Computed defect formation energy, outward shift of the neighbours and maximum shift of a host atom of selected point defects in crystals that contain nitrogen

For 6 point defects in crystals that contain nitrogen, the defect formation energy, outward shift of the neighbours and maximum shift of a host atom were calculated with SevenNet-0, using SevenNet, and are listed in the table.

| crystal | crystal structure | defect | defect formation energy (eV) | mean outward shift of neighbours (Å) | max. shift of a host atom (Å) |
|---|---|---|---|---|---|
| GaAlN2 | Cm | Al vacancy (site 3 of 3), cell of 23 atoms | 9.38 | 0.274 | 0.51 |
| Ta5NbN6 | Pm | Nb-on-Ta antisite (site 5 of 5), cell of 24 atoms | 0.18 | 0.042 | 0.05 |
| WMoN2 | P6_3/mmc | Mo-on-W antisite, +0.75% biaxial strain in the (0001) plane, cell of 32 atoms | −0.48 | 0.000 | 0.06 |
| Zr3HfTi2N6 | Cm | Ti-on-Zr antisite (site 1 of 3), cell of 36 atoms | −0.05 | −0.038 | 0.06 |
| NbMoN2 | P-6m2 | N vacancy, cell of 35 atoms | 0.52 | −0.117 | 0.23 |
| Ge3N4 | I-43d | N vacancy, cell of 27 atoms | 1.71 | −0.142 | 0.18 |

Of all entries, the Mo-on-W antisite in WMoN2 shows the lowest defect formation energy, −0.48 eV, while the Al vacancy in GaAlN2 shows the highest, 9.38 eV. On the whole, the defect formation energy and the maximum shift of a host atom rise together: a higher defect formation energy mostly goes with a larger maximum shift of a host atom. One exception is the Nb-on-Ta antisite in Ta5NbN6. Its defect formation energy of 0.18 eV is higher than the −0.48 eV of the Mo-on-W antisite in WMoN2, but its maximum shift of a host atom, 0.05 Å, is smaller than that of the Mo-on-W antisite in WMoN2, 0.06 Å. The defects here carry no charge, and the energies assume exchange of atoms with the pure elements.